The volume per atom, lattice parameter c and basal-plane Drude plasma energy of crystals of space group I4/mmm that contain arsenic

For 9 crystals of space group I4/mmm that contain arsenic, the volume per atom, lattice parameter c and basal-plane Drude plasma energy come from calculations with PBE in VASP 6.6.1. The table collects them.

| crystal | volume per atom (Å³) | c (Å) | basal-plane Drude plasma energy (eV) |
|---|---|---|---|
| LaCo2As2 | 17.423 | 10.559 | 3.429 |
| SrPd2As2 | 20.419 | 10.357 | 4.243 |
| TaAs2 | 16.959 | 8.609 | 8.248 |
| SrRu2As2 | 20.088 | 11.362 | 3.227 |
| BaRu2As2 | 21.705 | 12.332 | 3.094 |
| CaPd2As2 | 19.462 | 10.241 | 4.236 |
| LaPd2As2 | 19.910 | 10.543 | 3.653 |
| LaRu2As2 | 19.197 | 10.859 | 3.163 |
| BaPd2As2 | 21.922 | 10.712 | 4.110 |

The basal-plane Drude plasma energy is highest for TaAs2 (8.248 eV) and lowest for BaRu2As2 (3.094 eV). Crystals with a larger lattice parameter c mostly have a lower basal-plane Drude plasma energy.

Compare SrPd2As2 with CaPd2As2. The lattice parameter c is 10.357 Å for SrPd2As2 and 10.241 Å for CaPd2As2. The basal-plane Drude plasma energy is 4.243 eV for SrPd2As2 and 4.236 eV for CaPd2As2, so it is higher for the crystal with the larger lattice parameter c. The series CaPd2As2 4.236 eV, SrPd2As2 4.243 eV, BaPd2As2 4.110 eV replaces one element by the next one down its group. The basal-plane Drude plasma energy neither rises nor falls all the way. Of the crystals in the table, 3 contain ruthenium. They average 3.161 eV in basal-plane Drude plasma energy. The remaining crystals average 4.653 eV.